The following table contains the elastic constant C13 and elastic constant C44 of 8 crystals of three elements. All values are calculated, using PBE in VASP.

\begin{tabular}{lrr}
\hline
crystal & C13 (GPa) & C44 (GPa) \\
\hline
Rb3BrCl2 (P-6m2) & 8 & 7 \\
Li7Cu2N3 (R-3m) & 21 & 24 \\
CdHgS2 (P-4m2) & 47 & 24 \\
SrMg2Sb2 (P-3m1) & 20 & 27 \\
In5AsP4 (I-4m2) & 44 & 39 \\
LaHS (P4/nmm) & 52 & 44 \\
TiRuO4 (P-42\_1m) & 189 & 112 \\
ZrNbC2 (P4/mmm) & 108 & 171 \\
\hline
\end{tabular}

The elastic constant C44 ranges from 7 GPa for Rb3BrCl2 to 171 GPa for ZrNbC2. On the whole, the elastic constant C13 is higher where the elastic constant C44 is higher, though the tendency is not strict. The tendency does not hold for SrMg2Sb2 and CdHgS2. Although the elastic constant C44 of SrMg2Sb2 is higher (27 GPa, compared with 24 GPa), its elastic constant C13 of 20 GPa is lower than the 47 GPa of CdHgS2.